## Table of density of states near the Fermi level and work function for films that contain yttrium

Calculations with LDA in CP2K were carried out for 13 films that contain yttrium, and the resulting density of states near the Fermi level and work function are collected below. All calculations were performed on structures relaxed with PBEsol.

| crystal | crystal structure | film | DOS within 0.2 eV of the Fermi level (states/eV per atom) | work function (eV) |
|---|---|---|---|---|
| YTiGe(100) | P4/nmm | 10.0 Å | 1.28 | 3.70 |
| Cs5Na2Y7(10-10) | – | 8 Å, Na at the surface | 1.41 | 2.26 |
| YSc(11-20) | WC type | 6.9 Å | 1.82 | 3.12 |
| YVAl6(100) | I4mm | 6.0 Å | 0.71 | 4.23 |
| Y2MgC2(11-20) | P-6m2 | 3.7 Å | 0.53 | 3.21 |
| Cs5Rb2Y7(10-10) | – | 8 Å, Rb at the surface | 1.59 | 2.49 |
| CsY(10-10) | – | 8 Å, Cs at the surface | 1.61 | 2.44 |
| YSc2N3(10-10) | P-3m1 | 11.3 Å | 0.27 | 3.90 |
| YAl2Ge2(11-20) | P-3m1 | 6.4 Å | 0.31 | 4.11 |
| Y2BiO2(101) | I4/mmm | 3.7 Å | 0.34 | 3.77 |
| YB12(001) | Fm-3m | 11.2 Å | 0.17 | 5.56 |
| Y2Al3As2(001) | C2/m | 21.0 Å | 0.34 | 3.88 |
| Cs5K2Y7(10-10) | – | 8 Å, K at the surface | 1.58 | 2.52 |

On the whole, the work function is smaller where the density of states near the Fermi level is higher, although the tendency is not strict. The tendency does not hold for YSc(11-20) compared with Cs5Na2Y7(10-10). With density of states near the Fermi level values of 1.82 states/eV per atom and 1.41 states/eV per atom, their work functions are 3.12 eV and 2.26 eV, so the work function of YSc(11-20) is larger.